## Debye temperature, shear modulus and minimum optical phonon frequency of crystals of space group Amm2

For 10 crystals of space group Amm2 we have calculated the Debye temperature, shear modulus and minimum optical phonon frequency with PET-OMAD-S, and the runs were done in UPET. The results are tabulated below. Unlike the other columns, the mean atomic mass is not a computed quantity but follows from the formula.

| crystal | elastic Debye temperature (K) | mean atomic mass (u) | shear modulus (GPa) | min. optical phonon at Γ (cm⁻¹) |
|---|---|---|---|---|
| Nb3Cu2TeS6 | 326.6 | 60.5 | 36.7 | 40.54 |
| PdPtSi | 266.9 | 109.9 | 47.5 | 44.37 |
| La2CdPb | 161.7 | 149.4 | 18.4 | 46.25 |
| ZrWSi2Ge2 | 440.6 | 79.4 | 94.2 | 75.89 |
| La2SiGe | 216.6 | 94.6 | 22.3 | 90.30 |
| La2ZnSi | 267.9 | 92.8 | 34.4 | 90.62 |
| Ti3Ta3Si4 | 477.7 | 79.9 | 112.6 | 98.58 |
| Zr2TiNbSi8 | 576.0 | 45.7 | 93.4 | 154.31 |
| V3B2C | 778.7 | 31.1 | 134.6 | 172.29 |
| TiSi3C4 | 830.5 | 22.5 | 105.6 | 175.09 |

The Debye temperature is highest for TiSi3C4 (830.5 K) and lowest for La2CdPb (161.7 K). Taken across the table, the crystals with the higher mean atomic mass mostly show the lower Debye temperature. It does not hold for Ti3Ta3Si4 against Nb3Cu2TeS6: mean atomic mass 79.9 u against 60.5 u, but Debye temperature 477.7 K against 326.6 K, so the Debye temperature of Ti3Ta3Si4 is higher.